Here are the change in volume per atom, distance to the site's neighbours and substitution energy I calculated for 8 phosphorus-doped crystals that contain tin, using PET-OMat-S as implemented in UPET.

```
crystal,crystal structure,defect,change in volume (%),mean distance to neighbours (Å),substitution energy (eV)
SrAlSnH,P3m1,"P-doped, cell of 36 atoms",-2.06,2.49,-0.6
Nb2FePtSn2,I-42d,"P-doped, cell of 24 atoms",-2.16,2.81,-0.1
Sr3SnO,Pm-3m,"P-doped, cell of 35 atoms",-1.30,3.65,0.3
Si3Ge12Sn,Pm,"P-doped, cell of 32 atoms",-0.63,2.49,-0.2
InCo3SnS2,R-3m,"P-doped, cell of 28 atoms",-1.65,2.48,0.9
Re3SnTe4S4,R3m,"P-doped, cell of 48 atoms",-0.02,2.38,0.8
Si3GeSn,R3m,"P-doped, cell of 30 atoms",0.04,2.45,0.3
Si5GeSnC5,R3,"P-doped, cell of 24 atoms",-0.52,1.82,0.9
```

No crystal in the table has a change in volume per atom above that of P-doped Si3GeSn, which is 0.04 %, or below that of P-doped Nb2FePtSn2, which is -2.16 %. The distance to the site's neighbours tends to move opposite to the change in volume per atom, in the sense that crystals whose change in volume per atom is larger mostly have a smaller distance to the site's neighbours. P-doped Sr3SnO and P-doped SrAlSnH go against the trend. With a change in volume per atom of -1.30 %, P-doped Sr3SnO lies above P-doped SrAlSnH at -2.06 %, while its distance to the site's neighbours is larger, at 3.65 Å against 2.49 Å.

The defects are all neutral, and their energies refer to atoms exchanged with the pure elements.